Calculated band gaps for crystals of space group Pbcn

For 7 crystals of space group Pbcn we calculated the band gaps with PBEsol in SIESTA 5.4.2, and the table collects the results. We took the structures as relaxed with r2SCAN and did not relax them again. The mean atomic mass is just the formula's atomic masses averaged, so it is not an output of the calculations.

```
crystal,mean atomic mass (u),band gap (eV)
TiO2,26.6,2.573
Sc2O3,27.6,3.520
VO2,27.6,0.000
NbAlO4,30.6,2.596
ZrO2,41.1,4.181
In2O3,55.5,0.832
WO2,71.9,0.000
```

If you look for a relation between the mean atomic mass and the band gap here, you won't find a clear one.

With PBEsol, calculated band gaps usually come out smaller than the measured values.